Table: change in volume per atom, density of states near the Fermi level and distance to the site's neighbours of point defects in crystals that contain germanium

Calculated values of change in volume per atom, density of states near the Fermi level and distance to the site's neighbours for 15 point defects in crystals that contain germanium are given below. All runs used r2SCAN in the unnamed plane-wave code.

```
crystal     crystal structure                      defect  change in volume (%)  DOS within 0.4 eV of the Fermi level (states/eV per atom)  mean distance to neighbours (Å)
Ti3WSi2Ge2                 Pm  Zn-doped, cell of 32 atoms                  0.26                                                      0.572                             2.77
Ti4Si3Ge                 Fmmm  Sc-doped, cell of 32 atoms                  1.24                                                      0.563                             2.84
MnGaGe                 P4/nmm  Pb-doped, cell of 24 atoms                  4.11                                                      0.444                             2.89
LaIrGe3                  I4mm  In-doped, cell of 25 atoms                  1.54                                                      0.307                             2.59
Ti2Si3Ge                   P2                    6.25% Nb                  0.30                                                      0.307                             2.73
Zr2SiGe                Pmn2_1                    12.5% Ga                  0.45                                                      0.299                             2.78
Pt2SiGe                    Pm  Sb-doped, cell of 32 atoms                  1.87                                                      0.279                             2.78
W2MoSi4Ge2               Imm2  Bi-doped, cell of 27 atoms                  3.96                                                      0.168                             2.77
SiGe4Sn5                  R3m  Sb-doped, cell of 30 atoms                  0.81                                                      0.134                             2.83
SiGeSn2                  P3m1   B-doped, cell of 32 atoms                 -2.84                                                      0.116                             2.30
Si2Ge2SnC                  Cm  Ga-doped, cell of 36 atoms                 -1.57                                                      0.107                             2.35
Si3Ge2C                    Cm   P-doped, cell of 36 atoms                  3.16                                                      0.101                             2.38
Si6GeC5                    Cm                    16.7% Ga                  1.35                                                      0.079                             1.98
Si4GeC3                 P-43m   P-doped, cell of 64 atoms                 -0.26                                                      0.051                             1.97
Si3GeSn2C4               P3m1   B-doped, cell of 40 atoms                  0.72                                                      0.046                             2.10
```

A higher density of states near the Fermi level tended to go with a larger distance to the site's neighbours in this table. One case ran the other way: In-doped LaIrGe3, with the higher density of states near the Fermi level (0.307 states/eV per atom against 0.134 states/eV per atom for Sb-doped SiGe4Sn5), had a distance to the site's neighbours of 2.59 Å, smaller than the 2.83 Å of Sb-doped SiGe4Sn5. The highest density of states near the Fermi level in the table was found for Zn-doped Ti3WSi2Ge2, at 0.572 states/eV per atom. The lowest density of states near the Fermi level was that of B-doped Si3GeSn2C4, at 0.046 states/eV per atom.